Below are the Poisson's ratio, longitudinal speed of sound and Young's modulus for 7 crystals that contain tantalum. All values were calculated with PET-OMat-S using UPET.

```
crystal	structure	Poisson's ratio	longitudinal speed of sound (km/s)	Young's modulus (GPa)
HfTaVC3	P3m1	0.2193	6.72	449.3
TaNb3C4	C2/m	0.2666	7.41	409.4
TaVC2	Imm2	0.2963	6.83	355.2
TaCo2	cubic Laves	0.2714	5.29	292.6
TaNb2AsP2	Cm	0.2644	6.18	259.0
TaVNi6	Pmm2	0.3205	5.67	231.3
Ta2CoCuSn2	P3m1	0.3273	4.13	135.7
```

For the Poisson's ratio, the extremes are Ta2CoCuSn2 at 0.3273 and HfTaVC3 at 0.2193. In most cases, a crystal with a higher Poisson's ratio has a lower Young's modulus. Compare TaVC2 with TaNb2AsP2. The Poisson's ratio of TaVC2 is higher (0.2963 against 0.2644), while its Young's modulus is higher (355.2 GPa against 259.0 GPa). Some of the crystals here exist only on paper, and calculations such as these do not reveal which of them can be made.